The formation energy, volume per atom and band gap of crystals of space group R3m from calculation

We start with 13 crystals of space group R3m. Their formation energy, volume per atom and band gap were calculated with MS2 in VASP 6.6.1, and the table shows the results.

| crystal | formation energy (eV/atom) | volume per atom (Å³) | band gap (eV) |
|---|---|---|---|
| SiGe2Pb | 0.28 | 26.0 | 0.0 |
| TiWCN | -0.67 | 10.0 | 0.0 |
| Si4Ge4SnC | 0.34 | 20.4 | 0.0 |
| Ge4SnPb4C | 0.58 | 28.5 | 0.0 |
| GaInN2 | -0.17 | 13.4 | 0.2 |
| K4Ta3NbS12 | -1.02 | 23.4 | 0.7 |
| InAlN2 | -0.63 | 12.9 | 0.9 |
| YGaN2 | -0.85 | 14.7 | 1.2 |
| ScInN2 | -0.81 | 15.1 | 1.2 |
| ScAl2In2N5 | -0.82 | 13.3 | 1.2 |
| AlGaAsP | -0.51 | 21.5 | 1.7 |
| Y2ScAl2N5 | -1.36 | 14.2 | 2.4 |
| GaAlN2 | -1.06 | 10.8 | 2.9 |

A higher formation energy and a smaller band gap tend to go together in these crystals, even if not every crystal fits the pattern. Not every pair follows this pattern. Compare AlGaAsP and K4Ta3NbS12: AlGaAsP has the higher formation energy, -0.51 eV/atom to -1.02 eV/atom, and still its band gap, 1.7 eV, is larger than the 0.7 eV of K4Ta3NbS12. If we separate out the 5 crystals that contain aluminium, their band gap averages 1.8 eV, against 0.4 eV for the others.